# Computed work function and density of states near the Fermi level across films with (10-10) faces

For 17 films with (10-10) faces, work function and density of states near the Fermi level were calculated with SIESTA at the WC level, and the results are collected below. Relaxation of the structures had been done with PBEsol before this step.

\begin{tabular}{lrrrr}
\hline
crystal & crystal structure & film & work function (eV) & DOS within 0.2 eV of the Fermi level (states/eV per atom) \\
\hline
CsZrBr3(10-10) & P6\_3/mmc & 20.7 Å & 2.466 & 0.514 \\
CsTaTe3(10-10) & P6\_3/mmc & 6.9 Å & 3.661 & 0.393 \\
Y3Ga3Au2Pt4(10-10) & – & 11 Å, Au at the surface & 3.435 & 0.539 \\
TiNbAl2Ru4(10-10) & R-3m & 6.2 Å & 4.000 & 0.659 \\
AlB3N4(10-10) & – & 9 Å, Al at the surface & 3.919 & 0.131 \\
ZrN(10-10) & NiAs type & 11.0 Å & 2.685 & 0.377 \\
CoRh(10-10) & NiAs type & 6.8 Å & 4.877 & 1.423 \\
CrSb(10-10) & NiAs type & 6.8 Å & 4.766 & 0.477 \\
TaNbN2(10-10) & P-3m1 & 10.0 Å & 4.015 & 0.406 \\
TiTa2C3(10-10) & P-3m1 & 10.8 Å & 4.108 & 0.295 \\
Zr2HfN3(10-10) & P-3m1 & 11.1 Å & 3.376 & 0.354 \\
TaMo3N4(10-10) & P-3m1 & 12.3 Å & 4.507 & 0.456 \\
YGaPt2(10-10) & – & 11 Å, Pt at the surface & 3.464 & 0.477 \\
HfTa2C3(10-10) & P-3m1 & 11.0 Å & 4.183 & 0.278 \\
Ba2TiNbS6(10-10) & P-3m1 & 17.5 Å & 3.584 & 0.109 \\
ZrTa2C3(10-10) & P-3m1 & 5.5 Å & 4.189 & 0.521 \\
Mg3NiO4(10-10) & – & 12 Å, Ni at the surface & 5.507 & 0.335 \\
\hline
\end{tabular}

Across these crystals, density of states near the Fermi level does not follow work function in any obvious way. Averaged over the 4 crystals that contain zirconium, the work function is 3.179 eV, compared with 4.156 eV for all others.